Listed below are 8 crystals of two elements together with their bulk modulus, elastic constant C11, volume per atom and shear modulus, each obtained from a PBEsol+D3(BJ) calculation in VASP 6.6.1.

| crystal | structure | bulk modulus (GPa) | C11 (GPa) | volume per atom (Å³) | shear modulus (GPa) |
|---|---|---|---|---|---|
| CdSe | wurtzite | 57.0 | 75.8 | 27.37 | 13.50 |
| MgCl2 | CdI2 type | 26.2 | 77.3 | 20.89 | 15.33 |
| InSe | P6_3/mmc | 34.4 | 69.5 | 27.62 | 17.66 |
| LaS | rock salt | 98.6 | 250.4 | 23.62 | 46.57 |
| LuS | rock salt | 122.1 | 329.5 | 18.14 | 56.25 |
| AlSb | zinc blende | 58.0 | 84.1 | 28.47 | 28.81 |
| InTe | P6_3/mmc | 30.1 | 56.5 | 33.07 | 16.16 |
| GaAs | zinc blende | 74.9 | 114.9 | 22.02 | 43.94 |

At 33.07 Å³, the volume per atom of InTe exceeds that of every other entry, and at 18.14 Å³, the volume per atom of LuS is below all the rest. There is a general tendency for the volume per atom to be smaller where the elastic constant C11 is higher, although the pattern is not strict. One departure from the trend involves LaS and MgCl2. The elastic constant C11 is 250.4 GPa for LaS and 77.3 GPa for MgCl2, whereas the volume per atom is 23.62 Å³ and 20.89 Å³ respectively, so the volume per atom of LaS is larger despite its higher elastic constant C11. The volumes per atom of CdSe and MgCl2, at 27.37 Å³ and 20.89 Å³, are well apart, even though their elastic constants C11 are nearly equal at 75.8 GPa and 77.3 GPa.